The table lists 11 sheets that contain oxygen with their electron affinity, ionisation energy, minimum direct gap and energy above the bulk. All values were calculated with r2SCAN+rVV10 in the unnamed code.

| crystal | form | electron affinity (eV) | ionisation energy (eV) | minimum direct gap (eV) | energy above the bulk (J/m²) |
|---|---|---|---|---|---|
| PbSeO3 | 2 layers | 2.292 | 6.0 | 3.834 | 0.902 |
| HgSO4 | 2 layers | 4.947 | 7.4 | 2.686 | 0.847 |
| MgH2O2 | 2 layers | 0.634 | 4.7 | 4.111 | 0.586 |
| V2O5 | single layer | 6.645 | 9.2 | 2.756 | 0.475 |
| ZnMoO4 | single layer | 4.617 | 8.0 | 3.570 | 0.423 |
| MoO3 | 3 layers | 6.591 | 8.9 | 3.152 | 0.421 |
| Tl2O | 2 layers | 3.929 | 5.0 | 1.053 | 0.390 |
| NiO2 | 2 layers | 7.053 | 8.5 | 1.774 | 0.387 |
| MgMn2O8 | 2 layers | 6.810 | 8.7 | 1.923 | 0.362 |
| NbI2O | 2 layers | 4.402 | 5.5 | 1.122 | 0.265 |
| TiGeO3 | single layer | 4.093 | 6.1 | 2.313 | 0.254 |

Of all entries, PbSeO3 has the highest energy above the bulk (0.902 J/m²). At the other end stands TiGeO3, with 0.254 J/m². Crystals with a higher energy above the bulk tend to have a larger minimum direct gap as well. The rule is not strict. Tl2O is an exception. Its energy above the bulk is higher than that of TiGeO3 (0.390 J/m² against 0.254 J/m²). Yet its minimum direct gap, 1.053 eV, is smaller than that of TiGeO3, 2.313 eV.